**Product of resistivity and mean free path and density of crystals that contain tin**

For 12 crystals that contain tin, we calculated the product of resistivity and mean free path and density with PBEsol as implemented in the unnamed code.

```
crystal     structure  resistivity × mean free path (×10⁻¹⁶ Ω m²)  density (g/cm³)
KSn              Cmcm                                        37.8            3.295
AgAuPd2Sn2      P-3m1                                        14.2           11.870
PtSn           P6/mmm                                        12.9           12.617
PdSn           P6/mmm                                        12.5            9.288
Au5Sn              C2                                        11.8           17.079
PtSn2            Pnnm                                        11.7           10.534
InAgAuSn         P3m1                                        11.4           10.113
AgSn3          I4/mmm                                         9.4            8.063
Ni3Sn          I4/mmm                                         9.3            9.835
Sn2O        CdI2 type                                         8.7            7.441
AuSn             Cmcm                                         8.0           12.202
Si5Sn             R32                                         7.5            4.139
```

KSn shows the largest product of resistivity and mean free path, 37.8 ×10⁻¹⁶ Ω m². At the other end, Si5Sn has the smallest product of resistivity and mean free path, 7.5 ×10⁻¹⁶ Ω m². We find no clear link between the density and the product of resistivity and mean free path in this set.